# Crystals of space group P-3m1: transverse speed of sound, elastic constant C13 and Young's modulus

Here are 12 crystals of space group P-3m1, each with its transverse speed of sound, elastic constant C13 and Young's modulus as calculated by MACE-MPA-0. The calculations were run in MACE 0.3.16.

| crystal | transverse speed of sound (km/s) | C13 (GPa) | Young's modulus (GPa) |
|---|---|---|---|
| SrCd2Sb2 | 1.575 | 24.6 | 39 |
| Sr2CaSe3 | 2.640 | 28.5 | 72 |
| Fe5CoTe6 | 2.392 | 32.8 | 110 |
| PtSn3Te8 | 1.034 | 35.1 | 22 |
| NiAu2PdSn4 | 1.651 | 58.4 | 74 |
| ScIn2Cu3O6 | 2.485 | 83.8 | 94 |
| PdPtTe2 | 1.327 | 84.8 | 51 |
| LuScTi2O6 | 3.201 | 120.0 | 157 |
| MgHfIn2O6 | 2.520 | 126.6 | 117 |
| HfTa2SiC2 | 2.469 | 142.2 | 196 |
| Zr3C2N | 5.213 | 145.8 | 445 |
| Ti5NbN6 | 5.133 | 178.8 | 389 |

- No crystal here exceeds Zr3C2N in Young's modulus, which reaches 445 GPa, and none falls below PtSn3Te8, at 22 GPa.
- The Young's modulus and the elastic constant C13 are broadly linked, in that crystals with a higher Young's modulus mostly show a higher elastic constant C13.
- One exception is Fe5CoTe6. Its Young's modulus of 110 GPa is higher than the 51 GPa of PdPtTe2, but its elastic constant C13, at 32.8 GPa, is lower than that of PdPtTe2, at 84.8 GPa.